### Calculated density of states near the Fermi level, distance to the site's neighbours and change in volume per atom of point defects in crystals that contain bromine

We calculated the density of states near the Fermi level, distance to the site's neighbours and change in volume per atom of 7 point defects in crystals that contain bromine with PBE+D3(BJ), using GPAW. The results are given in the table.

| crystal | crystal structure | defect | DOS within 0.4 eV of the Fermi level (states/eV per atom) | mean distance to neighbours (Å) | change in volume (%) |
|---|---|---|---|---|---|
| IrRuBr6 | P-31m | I-doped, cell of 24 atoms | 0.4 | 2.6590 | 1.41 |
| ZrHfBr3Cl3 | P31m | 16.7% Se | 0.1 | 2.5504 | 1.18 |
| VInP2Br2 | P-6m2 | 25% Si | 0.6 | 2.4642 | -0.05 |
| Ru2I3Br3 | Amm2 | Se-doped, cell of 32 atoms | 0.7 | 2.3457 | -0.76 |
| VPBr | P6_3mc | Se-doped, cell of 24 atoms | 0.6 | 2.5090 | -1.15 |
| ZrBr3 | P6_3/mcm | 25% Ti | 0.3 | 2.6175 | -1.35 |
| CuIBr | P-4m2 | Se-doped, cell of 24 atoms | 1.0 | 2.3063 | -1.89 |

Crystals with a larger distance to the site's neighbours mostly have a lower density of states near the Fermi level. I-doped IrRuBr6 and ZrHfBr3Cl3 with 16.7% Se go against this tendency. The distance to the site's neighbours of I-doped IrRuBr6 is larger (2.6590 Å against 2.5504 Å), yet its density of states near the Fermi level is higher (0.4 states/eV per atom against 0.1 states/eV per atom). Se-doped CuIBr has the highest density of states near the Fermi level, at 1.0 states/eV per atom, and ZrHfBr3Cl3 with 16.7% Se the lowest, at 0.1 states/eV per atom.